# Computed volume per atom and density across crystals that contain germanium

Listed here are 13 crystals that contain germanium with their volume per atom and density, each obtained from a PBEsol calculation in VASP.

| crystal | volume per atom (Å³) | density (g/cm³) |
|---|---|---|
| Ba2GeO4 (I4/mmm) | 14.6 | 6.7 |
| Ge4SnPb5C2 (C2) | 26.3 | 7.7 |
| Ca2Cd6SiGe (P4mm) | 23.0 | 6.2 |
| YAgGe (P-62m) | 19.9 | 7.5 |
| CaMgScGe2 (Cmmm) | 21.0 | 4.0 |
| Pt4SiGe (Pmn2_1) | 14.9 | 16.3 |
| Si2Ge3Pb2C (Fmm2) | 22.4 | 6.5 |
| Hf2NbGeO8 (Pmm2) | 10.6 | 8.5 |
| Al8Ge5B (R-3m) | 20.2 | 3.5 |
| Cd3GeS4 (R3m) | 19.8 | 5.6 |
| SiGe2Sn3 (Imm2) | 27.8 | 5.3 |
| CdCu2GeTe4 (I-4) | 28.1 | 6.1 |
| SiGeO4 (P-42_1m) | 8.7 | 5.2 |

Among these crystals, Pt4SiGe has the highest density (16.3 g/cm³) and Al8Ge5B the lowest (3.5 g/cm³). Here, density seems unrelated to volume per atom. The relation used here is simple: mean atomic mass divided by volume per atom gives the density. In u per Å³ this must be multiplied by 1.6605 to reach g/cm³.